## Calculated minimum direct gaps of crystals of space group Pmn2_1 that contain sulfur

For 9 crystals of space group Pmn2_1 that contain sulfur, the minimum direct gaps were computed with HSE06@PBE. The program used was GPAW. The table summarises the results. The crystal structures used here had previously been relaxed with r2SCAN. The mean atomic mass is included for comparison. It is fixed by the formula and is not a computed result.

```
crystal	minimum direct gap (eV)	mean atomic mass (u)
GaCd2AgS4	2.2	66.3
GaInSeS	2.3	73.9
CdHgS2	1.2	94.3
Li2CdSnS4	3.0	46.7
Mg2GaAgS4	3.4	44.3
Pb2SeS	0.7	131.4
GaAgHg2S4	1.3	88.4
Ag3PS4	2.3	60.4
MgCd2S3	2.5	57.6
```

Broadly speaking, the minimum direct gap decreases as the mean atomic mass increases in this set, so that a higher mean atomic mass generally means a smaller minimum direct gap. Not every crystal fits this picture. For GaInSeS the mean atomic mass is 73.9 u, which is higher than the 66.3 u of GaCd2AgS4, but for GaCd2AgS4 the minimum direct gap is 2.2 eV, and that of GaInSeS, 2.3 eV, is larger. The minimum direct gap ranges from 0.7 eV for Pb2SeS to 3.4 eV for Mg2GaAgS4.